# Net spin moment per atom and work function across films with (010) faces that contain nickel

Below are 12 films with (010) faces that contain nickel with their net spin moment per atom and work function, calculated with PBE using VASP.

| crystal | crystal structure | film | net moment per atom (μB) | work function (eV) |
|---|---|---|---|---|
| FeNi(010) | Cmmm | 5.4 Å | 1.8 | 4.654 |
| Ni2AgAu(010) | C2/m | 5.5 Å | 0.3 | 4.521 |
| Ni2Pt(010) | P2_1/m | 6.7 Å | 0.6 | 4.732 |
| NiCuAg(010) | – | 7 Å, Ag at the surface | 0.0 | 4.619 |
| Al3CoNi2(010) | Cmmm | 6.1 Å | 0.0 | 4.859 |
| MnNiP(010) | Pnma | 3.4 Å | 1.2 | 4.453 |
| CoNiF4(010) | Cmmm | 6.7 Å | 0.8 | 6.105 |
| Fe3Ni2(010) | Fmmm | 3.8 Å | 2.0 | 4.669 |
| FeNiB2(010) | Amm2 | 7.3 Å | 0.3 | 4.677 |
| Fe2NiPt(010) | C2/m | 5.4 Å | 1.7 | 4.483 |
| Fe3CoNiPd(010) | Amm2 | 7.4 Å | 1.9 | 4.540 |
| VNi2(010) | Immm | 5.3 Å | 0.3 | 4.493 |

By work function, CoNiF4(010) comes out on top with 6.105 eV and MnNiP(010) at the bottom with 4.453 eV. Knowing the net spin moment per atom of a crystal in this table says little about its work function. Averaged over the 3 crystals that contain cobalt, the work function is 5.168 eV. For the others it is 4.589 eV.